Calculated maximum zone-centre phonon frequency without LO shift, volume per atom and bulk modulus of crystals of space group R3m

The table below lists the maximum zone-centre phonon frequency without LO shift, volume per atom and bulk modulus of 9 crystals of space group R3m, all calculated with PET-OMat-S in UPET.

```
crystal	max. phonon at Γ, no LO shift (cm⁻¹)	volume per atom (Å³)	bulk modulus (GPa)
HfTi4C2N3	671.57	10.3	253.29
ZrTi2Cr2N5	577.95	9.7	234.85
LiFe3Co3Ge4	470.69	12.6	137.78
Fe3SiSn	315.47	14.4	114.78
MgCuSe2	288.50	23.8	52.15
FeCo3Ni	277.96	11.0	170.94
Cd4HgSe4S	254.66	29.3	45.15
NiAgAsCl	247.23	18.5	60.96
BaSrHf2Pd4Bi4	161.85	27.2	56.58
```

For the bulk modulus, the extremes are HfTi4C2N3 (253.29 GPa) and Cd4HgSe4S (45.15 GPa), the former being the highest and the latter the lowest. There is a tendency, rather than a strict rule, for a larger volume per atom to accompany a lower bulk modulus. Compare HfTi4C2N3 with ZrTi2Cr2N5. The volume per atom is 10.3 Å³ for HfTi4C2N3 and 9.7 Å³ for ZrTi2Cr2N5, so HfTi4C2N3 has the larger volume per atom, but its bulk modulus is higher: 253.29 GPa against 234.85 GPa. Some of these crystals exist only on paper, and calculations of this kind do not show whether all of them can be made.